Maximum atomic spin moment, defect formation energy and density of states near the Fermi level in point defects in crystals that contain nickel

Here we look at 12 point defects in crystals that contain nickel. The table shows their maximum atomic spin moment, defect formation energy and density of states near the Fermi level. We calculated these values with r2SCAN, using VASP.

| crystal | crystal structure | defect | max. spin moment of an atom (μB) | defect formation energy (eV) | DOS within 0.4 eV of the Fermi level (states/eV per atom) |
|---|---|---|---|---|---|
| CaNi3O4 | Pm-3n | Ca vacancy, cell of 31 atoms | 0.303 | 6.625 | 0.28 |
| HfCoNiSi2 | C2/m | Co-on-Hf antisite, cell of 30 atoms | 1.336 | 3.362 | 0.49 |
| AlNi3 | Cu3Au type | Ni vacancy, cell of 31 atoms | 0.418 | 1.878 | 0.69 |
| AlNi7 | Fm-3m | Ni vacancy (next to 12 Ni), cell of 31 atoms | 0.887 | 1.506 | 0.96 |
| Fe3Ni | Cu3Au type | Fe vacancy, cell of 31 atoms | 2.929 | 1.458 | 0.84 |
| CoNi3Si8 | I4/mmm | Co-on-Si antisite, cell of 24 atoms | 1.763 | 0.775 | 0.26 |
| Ni | fcc | B interstitial, cell of 28 atoms | 0.753 | 0.662 | 1.19 |
| FeNiPt2 | P4/mmm | Fe-on-Pt antisite, cell of 32 atoms | 3.439 | 0.298 | 0.62 |
| CoNi3 | Cu3Au type | H interstitial, cell of 33 atoms | 1.998 | 0.235 | 1.23 |
| FeNi2Pd | P4/mmm | Ni-on-Pd antisite, cell of 32 atoms | 3.320 | 0.061 | 0.66 |
| FeNi | P4/mmm | O interstitial, cell of 33 atoms | 2.927 | -0.007 | 0.61 |
| CoNi | R-3m | Ni-on-Co antisite, cell of 32 atoms | 1.912 | -0.024 | 1.00 |

- Let us start with the maximum atomic spin moment. The Fe-on-Pt antisite in FeNiPt2 has the largest maximum atomic spin moment in the table, at 3.439 μB. The Ca vacancy in CaNi3O4 has the smallest, at 0.303 μB.
- A pattern appears when we sort by defect formation energy. As the defect formation energy becomes higher, the maximum atomic spin moment mostly becomes smaller. Some crystals may break the pattern.
- Not every crystal follows this trend. Compare the Fe-on-Pt antisite in FeNiPt2 with the Ni-on-Co antisite in CoNi. The Fe-on-Pt antisite in FeNiPt2 has the higher defect formation energy of the two, 0.298 eV against -0.024 eV. Yet its maximum atomic spin moment is larger, 3.439 μB against 1.912 μB.
- Let us compare averages. The 4 crystals that contain iron have a mean maximum atomic spin moment of 3.154 μB. The rest have a mean maximum atomic spin moment of 1.171 μB.